## Calculated volume per atom and density of crystals that contain silicon

Values of volume per atom and density were computed with GFN1-xTB in tblite for 12 crystals that contain silicon. They are listed below. Unlike the other columns, the mean atomic mass is not calculated but taken from the formula.

```
crystal           volume per atom (Å³)  density (g/cm³)  mean atomic mass (u)
SiC5 (P-3m1)                      7.28            3.350                 14.69
TiSi5C6 (P3m1)                   11.28            3.194                 21.70
TaSi7C8 (R3m)                    11.60            4.236                 29.60
SiGe8SnC2 (Cm)                   20.15            5.163                 62.65
Si3Ge4Sn2C (Cm)                  21.28            4.871                 62.42
Si4Ge4PbC (R3m)                  21.66            4.768                 62.21
Si7Ge3 (Cm)                      22.64            3.040                 41.45
SiGe (Pnma)                      23.11            3.619                 50.36
SiGe7 (I-42m)                    24.04            4.632                 67.06
SiGe6Pb (Amm2)                   26.04            5.348                 83.88
SiSn (Pmma)                      26.89            4.532                 73.40
Si2GeSn5 (I-42m)                 29.13            5.147                 90.29
```

The volume per atom is largest for Si2GeSn5 (29.13 Å³) and smallest for SiC5 (7.28 Å³). A larger volume per atom usually goes together with a higher mean atomic mass in this table.

Si7Ge3 has a larger volume per atom than SiGe8SnC2 (22.64 Å³ against 20.15 Å³), but its mean atomic mass is lower (41.45 u against 62.65 u). For the 6 crystals that contain carbon, the mean volume per atom is 15.54 Å³. The rest have a mean of 25.31 Å³.